The change in volume per atom, substitution energy and distance to the site's neighbours of point defects in crystals that contain magnesium

In the following table, 13 point defects in crystals that contain magnesium are compared by their change in volume per atom, substitution energy and distance to the site's neighbours, each value calculated with SevenNet-l3i5 in SevenNet 0.13.0.

```
crystal,crystal structure,defect,change in volume (%),substitution energy (eV),mean distance to neighbours (Å)
MgO2,Pa-3,"Se-doped, cell of 48 atoms",2.681,2.7,1.782
MgO,rock salt,"F-doped, cell of 32 atoms",2.547,1.7,2.230
Mg3CdO4,P4/mmm,"F-doped, −1% biaxial strain in the (001) plane, cell of 32 atoms",2.344,0.4,2.328
MgGeP2,I-42d,"Te-doped, cell of 32 atoms",2.343,0.0,2.744
MgGeN2,R-3m,"O-doped, cell of 28 atoms",1.607,-2.5,2.206
Mg3ZnO4,Pmm2,"F-doped, cell of 32 atoms",1.471,0.1,2.230
MgZn3O4,Cm,"F-doped, −2.4% biaxial strain in the (11-20) plane, cell of 32 atoms",1.003,0.0,2.152
Mg2SeS,P3m1,"Br-doped, cell of 32 atoms",0.608,0.0,2.730
Mg4TeS3,P3m1,"I-doped, cell of 32 atoms",0.507,-0.3,2.869
MgGa3Ni4,R-3m,"Al-doped, cell of 32 atoms",-0.212,-0.6,2.502
Mg3Zn2CdO6,P3m1,"N-doped, cell of 36 atoms",-0.221,4.0,2.033
Mg4ZnO5,R-3m,"Li-doped, cell of 40 atoms",-1.093,-0.5,2.176
Mg2CdSeS2,Cmc2_1,"Be-doped, cell of 36 atoms",-2.412,1.1,2.213
```

Of all the entries, Se-doped MgO2 reaches the largest change in volume per atom and Be-doped Mg2CdSeS2 the smallest change in volume per atom, at 2.681 % and -2.412 % respectively. Within this set, the substitution energy and the change in volume per atom do not follow each other in any clear way.